For 13 crystals that contain lithium, the effective electron mass, mean nearest-neighbour distance, band gap and electronic permittivity were calculated with PBEsol, using the unnamed plane-wave code, and the results are collected in the following table.

| crystal | structure | electron mass (mₑ) | mean nearest-neighbour distance (Å) | band gap (eV) | electronic relative permittivity |
|---|---|---|---|---|---|
| LiScO2 | P6_3/mmc | 0.567 | 1.851 | 3.78 | 3.76 |
| LiAlCd2Se4 | I-42m | 0.155 | 2.475 | 1.63 | 6.17 |
| Na3Li3CdBr8 | C2/m | 0.372 | 2.797 | 3.28 | 3.35 |
| Li2ZnSiS4 | Pmn2_1 | 0.295 | 2.212 | 2.83 | 4.78 |
| NaLi2F3 | Immm | 0.714 | 2.020 | 7.47 | 2.01 |
| Li3AlGa2O6 | P-31m | 0.454 | 2.001 | 4.49 | 3.53 |
| Li2BeSnS4 | I-4 | 0.434 | 2.221 | 2.49 | 5.30 |
| Na2Li2AgBr2Cl3 | Imm2 | 0.405 | 2.683 | 2.83 | 3.38 |
| LiBS2 | I-42d | 0.412 | 2.048 | 2.21 | 5.58 |
| LiAgB2O4 | I-4 | 0.548 | 1.674 | 2.56 | 3.75 |
| Li2MgSiSe3S | Cm | 0.253 | 2.300 | 2.35 | 4.93 |
| Li3BiTe3 | R3c | 0.375 | 2.755 | 1.41 | 8.98 |
| Cs2LiGaH6 | P-3m1 | 0.399 | 2.051 | 1.50 | 4.01 |

On the whole, the crystals with the larger mean nearest-neighbour distance are those with the smaller effective electron mass. An exception is Na2Li2AgBr2Cl3. Its mean nearest-neighbour distance of 2.683 Å exceeds the 2.212 Å of Li2ZnSiS4, but its effective electron mass, 0.405 mₑ, is larger than that of Li2ZnSiS4, 0.295 mₑ. The largest mean nearest-neighbour distance is found for Na3Li3CdBr8 and the smallest for LiAgB2O4. With mean nearest-neighbour distance values of 2.020 Å and 2.051 Å, NaLi2F3 and Cs2LiGaH6 are close in this respect. Their effective electron masses, 0.714 mₑ and 0.399 mₑ, are not.